How gallium vacancies compare in density of states near the Fermi level and maximum shift of a host atom

Using PBEsol as implemented in the unnamed plane-wave code, we computed the density of states near the Fermi level and maximum shift of a host atom of 8 gallium vacancies, and the table shows them side by side.

```
crystal      crystal structure                                                defect  DOS within 0.4 eV of the Fermi level (states/eV per atom)  max. shift of a host atom (Å)
Nb3Ga                    Pm-3n                          Ga vacancy, cell of 31 atoms                                                        1.3                          0.014
Th2Ga                   I4/mcm                          Ga vacancy, cell of 23 atoms                                                        1.1                          0.088
LaGa3Pd2                P6/mmm                          Ga vacancy, cell of 35 atoms                                                        0.5                          0.129
ScZrGa2Ge2                Amm2            Ga vacancy (site 1 of 2), cell of 35 atoms                                                        0.4                          0.136
AlGa                        Pm  Ga vacancy (next to 5 Al and 7 Ga), cell of 31 atoms                                                        0.4                          0.151
LaGa3Cu                   I4mm            Ga vacancy (5-fold site), cell of 24 atoms                                                        0.4                          0.170
BaZnGaPt                   R3m                          Ga vacancy, cell of 31 atoms                                                        0.5                          0.239
Ga4In2Sb5As                 Pm            Ga vacancy (site 2 of 4), cell of 23 atoms                                                        0.3                          0.422
```

In most rows, density of states near the Fermi level and maximum shift of a host atom pull in opposite directions: a higher density of states near the Fermi level usually comes with a smaller maximum shift of a host atom. The Ga vacancy in BaZnGaPt and the Ga vacancy in ScZrGa2Ge2 do not fit the pattern. The density of states near the Fermi level of the Ga vacancy in BaZnGaPt, 0.5 states/eV per atom, is higher than that of the Ga vacancy in ScZrGa2Ge2, 0.4 states/eV per atom, but its maximum shift of a host atom is larger: 0.239 Å versus 0.136 Å. No other crystal in the table reaches the maximum shift of a host atom of the Ga vacancy in Ga4In2Sb5As, 0.422 Å, and none falls below that of the Ga vacancy in Nb3Ga, 0.014 Å.